Electron affinity and band gap in films with (001) faces, computed values

For 15 films with (001) faces, electron affinity and band gap were computed using HSEsol in VASP, and the results are collected below. Relaxation of the structures was done separately, with PBE, before the runs listed here.

```
crystal         crystal structure                     film  electron affinity (eV)  band gap (eV)
SnTe(001)               rock salt                    9.6 Å                     3.9            0.6
YScN2(001)                      –    9 Å, Y at the surface                     1.9            1.0
ScN(001)                        –   9 Å, Sc at the surface                     3.1            1.0
Ge5Sn(001)                   C2/m         10.7 Å, H-capped                     3.9            1.1
ScAlN2(001)                     –   9 Å, Al at the surface                     4.5            1.5
SnO2(001)                  rutile                    4.9 Å                     5.7            1.8
BaMgAg2O4(001)                  –   9 Å, Mg at the surface                     4.4            1.9
Si(001)                   diamond          9.6 Å, H-capped                     3.6            1.9
Sr3Mn2O5(001)                   –  13 Å, Mn at the surface                     4.2            2.0
ZrTiO4(001)                  P2/c                    7.7 Å                     3.3            4.0
TiO2(001)                P4_2/mnm                    5.9 Å                     3.8            4.2
HfO2(001)                  rutile                    8.1 Å                     1.8            4.6
SiGeO4(001)                P2_1/c                    7.1 Å                     3.7            4.9
MgO(001)                rock salt                    8.5 Å                     1.5            4.9
SiO2(001)                P4_12_12                   12.4 Å                     4.0            5.4
```

Of all entries, SnO2(001) has the largest electron affinity (5.7 eV) and MgO(001) the smallest (1.5 eV). For these entries, electron affinity and band gap appear unrelated. Mean electron affinity: 4.5 eV for the 3 crystals that contain tin, 3.3 eV for all others.